## Table of band gaps for crystals of space group R-3m that contain nitrogen

This table gives calculated values of the band gaps for 8 crystals of space group R-3m that contain nitrogen, obtained with G0W0@PBEsol in VASP. Structural relaxation preceded the calculations and was done with PBEsol. Unlike the calculated properties, the mean atomic mass requires nothing beyond the formula.

```
crystal  band gap (eV)  mean atomic mass (u)
ZrRuN2            0.91                  55.1
ScInN2            2.98                  46.9
ScGaN2            2.63                  35.7
GaAlN2            3.72                  31.2
ZnSiN2            3.50                  30.4
ScAlN2            1.97                  25.0
CaCN2             5.46                  20.0
NaN3              7.46                  16.3
```

NaN3 has the largest band gap in the table (7.46 eV). The smallest band gap is found for ZrRuN2 (0.91 eV). There is a general tendency for the mean atomic mass to be lower where the band gap is larger. ScInN2 and ScAlN2 run against this tendency. Although the band gap of ScInN2 is larger, 2.98 eV as against 1.97 eV, its mean atomic mass (46.9 u) is higher than that of ScAlN2 (25.0 u).